# Table of density, mean nearest-neighbour distance and formation energy for crystals that contain silicon

Calculated values, PBEsol in VASP: density, mean nearest-neighbour distance and formation energy for 12 crystals that contain silicon, one row per crystal. The mean atomic mass is not a result of the calculations. It follows from the formula.

| crystal | mean atomic mass (u) | density (g/cm³) | mean nearest-neighbour distance (Å) | formation energy (eV/atom) |
|---|---|---|---|---|
| ZrVSiGe (Pm) | 60.72 | 6.39 | 2.5264 | -0.54 |
| SiSn3Pb2 (P3m1) | 133.10 | 6.47 | 2.7435 | 0.22 |
| Mg2CuAuSi2 (F222) | 60.88 | 6.21 | 2.6257 | -0.04 |
| HfPt6Si6 (P6/mmm) | 116.73 | 12.65 | 2.4920 | -0.44 |
| Co2PtSi3 (P4/mmm) | 66.20 | 9.44 | 2.4379 | -0.42 |
| ZrNb2SiO8 (Pmm2) | 36.09 | 5.82 | 1.9617 | -2.58 |
| Fe3PtSiS2 (R-3m) | 64.97 | 7.95 | 2.2993 | -0.13 |
| SrSiP (R3) | 48.89 | 3.55 | 2.6136 | -0.48 |
| TiVSiGe (Cm) | 49.88 | 5.81 | 2.5908 | -0.42 |
| Co6NiRuSi16 (Fm-3m) | 40.11 | 5.19 | 2.3077 | -0.54 |
| Zr3Hf2Ti3Si8 (Pmm2) | 62.43 | 6.33 | 2.6353 | -0.58 |
| CaSi2 (Pnma) | 32.08 | 2.47 | 2.6122 | -0.33 |

HfPt6Si6 has the highest density in the table (12.65 g/cm³), and CaSi2 has the lowest density (2.47 g/cm³). The density and the mean atomic mass tend to rise together in this table, although a few rows break the pattern. Compare Co2PtSi3 and SiSn3Pb2. The density of Co2PtSi3 is higher (9.44 g/cm³ against 6.47 g/cm³), and still its mean atomic mass is lower (66.20 u against 133.10 u). The lower density of SiSn3Pb2 comes from the space its atoms take. The volume per atom is 34.16 Å³ for SiSn3Pb2 and 11.65 Å³ for Co2PtSi3, which more than offsets the heavier atoms of SiSn3Pb2. The same kind of break shows up for ZrNb2SiO8 and SrSiP. With 5.82 g/cm³, ZrNb2SiO8 has a higher density than SrSiP with 3.55 g/cm³, but ZrNb2SiO8 ends up with the lower mean atomic mass, 36.09 u versus 48.89 u. SrSiP is the less dense of the two even though its atoms are heavier. The reason is that they take up more room, 22.84 Å³ per atom against 10.29 Å³ for ZrNb2SiO8. Averaged over the 3 crystals that contain platinum, the density is 10.01 g/cm³. For the rest it is 5.36 g/cm³. These calculations don't tell me whether all of these crystals can actually be made. Some exist only on paper.